Electron affinity, ionisation energy and band gap of films with (100) faces

The table lists electron affinity, ionisation energy and band gap for 11 films with (100) faces. All values were calculated with PBEsol+D3 in GPAW. Structure relaxation was done separately, with PBEsol.

```
crystal,crystal structure,film,electron affinity (eV),ionisation energy (eV),band gap (eV)
AlGaInAs3(100),Imm2,8.2 Å,4.108,5.0,0.910
Al3Sb2P(100),Imm2,10.5 Å,4.541,5.1,0.600
Ga3AsP2(100),Imm2,7.8 Å,4.082,5.2,1.122
In2SeS(100),Pmn2_1,4.0 Å,4.081,5.3,1.227
AlGaInN3(100),P2_1,9.8 Å,4.107,5.5,1.378
ZnGeN2(100),Pna2_1,8.2 Å,4.447,5.6,1.202
AlGaS3(100),C2/m,15.1 Å,5.386,6.3,0.887
GaInO3(100),C2/m,19.1 Å,5.170,6.8,1.612
Ga2O3(100),C2/m,6.0 Å,4.871,7.1,2.234
SnO2(100),P4_2/mnm,11.9 Å,6.564,7.9,1.305
SiGeO4(100),P-42_1m,8.6 Å,5.429,8.4,2.974
```

SnO2(100) has the largest electron affinity in the table, at 6.564 eV. In2SeS(100) has the smallest electron affinity, at 4.081 eV. Look at electron affinity and ionisation energy side by side. A larger electron affinity usually comes with a higher ionisation energy. AlGaInAs3(100) goes against this. Its electron affinity is larger than that of In2SeS(100), 4.108 eV against 4.081 eV. Yet its ionisation energy is lower: 5.0 eV against 5.3 eV. The 4 crystals that contain oxygen have a mean electron affinity of 5.508 eV. The others average 4.393 eV.